### Crystals of three elements: minimum direct gap, mean nearest-neighbour distance and density

Calculated minimum direct gap, mean nearest-neighbour distance and density are given for 17 crystals of three elements. The calculations used r2SCAN+D3(BJ) and were run in VASP. Mean atomic masses in the table are derived from the formulae, not from the calculations.

<table>
<tr><th>crystal</th><th>structure</th><th>mean atomic mass (u)</th><th>minimum direct gap (eV)</th><th>mean nearest-neighbour distance (Å)</th><th>density (g/cm³)</th></tr>
<tr><td>In5BiTe9</td><td>Cm</td><td>129</td><td>0.66</td><td>2.90</td><td>6.6</td></tr>
<tr><td>Sb4TeSe5</td><td>Cm</td><td>101</td><td>0.28</td><td>2.83</td><td>6.0</td></tr>
<tr><td>Ca4Bi2O</td><td>I4/mmm</td><td>85</td><td>1.47</td><td>2.69</td><td>5.4</td></tr>
<tr><td>PtSnSe4</td><td>P3m1</td><td>105</td><td>1.26</td><td>2.61</td><td>7.2</td></tr>
<tr><td>HfSnS4</td><td>P-3m1</td><td>71</td><td>2.05</td><td>2.55</td><td>5.2</td></tr>
<tr><td>WMoSe4</td><td>Pmmn</td><td>99</td><td>1.34</td><td>2.53</td><td>8.0</td></tr>
<tr><td>InCuCl4</td><td>C2/m</td><td>53</td><td>0.94</td><td>2.51</td><td>3.9</td></tr>
<tr><td>BiIO</td><td>Pnma</td><td>117</td><td>2.51</td><td>2.51</td><td>7.6</td></tr>
<tr><td>HfTiS4</td><td>P2/m</td><td>59</td><td>0.72</td><td>2.45</td><td>4.8</td></tr>
<tr><td>MgTiSe3</td><td>P4mm</td><td>62</td><td>1.30</td><td>2.44</td><td>3.6</td></tr>
<tr><td>Zn2In2S5</td><td>R3m</td><td>58</td><td>0.41</td><td>2.38</td><td>4.4</td></tr>
<tr><td>CdZnS2</td><td>P3m1</td><td>60</td><td>1.91</td><td>2.37</td><td>4.6</td></tr>
<tr><td>MgGeN2</td><td>R-3m</td><td>31</td><td>3.58</td><td>2.07</td><td>5.6</td></tr>
<tr><td>MgTiO3</td><td>P4mm</td><td>24</td><td>3.69</td><td>1.88</td><td>3.3</td></tr>
<tr><td>AlB2N3</td><td>P-4m2</td><td>15</td><td>3.93</td><td>1.66</td><td>3.5</td></tr>
<tr><td>BPO4</td><td>I-4</td><td>18</td><td>8.61</td><td>1.47</td><td>2.8</td></tr>
<tr><td>AgC2N3</td><td>Cmcm</td><td>29</td><td>3.36</td><td>1.33</td><td>3.6</td></tr>
</table>

WMoSe4 has the highest density in this set (8.0 g/cm³). The lowest value is that of BPO4 (2.8 g/cm³). The density and the mean atomic mass broadly rise together: a higher density usually comes with a higher mean atomic mass. The tendency does not hold for MgGeN2 compared with MgTiSe3. With a higher density (5.6 g/cm³, against 3.6 g/cm³ for MgTiSe3), MgGeN2 has a lower mean atomic mass, 31 u against 62 u. Despite its heavier atoms, MgTiSe3 has the lower density. Its atoms take up more room (28.53 Å³ against 9.28 Å³ for MgGeN2), and density is mean atomic mass divided by volume per atom. Splitting the table by whether the crystals contain bismuth gives mean densities of 6.5 g/cm³ for those 3 crystals and 4.8 g/cm³ for the others.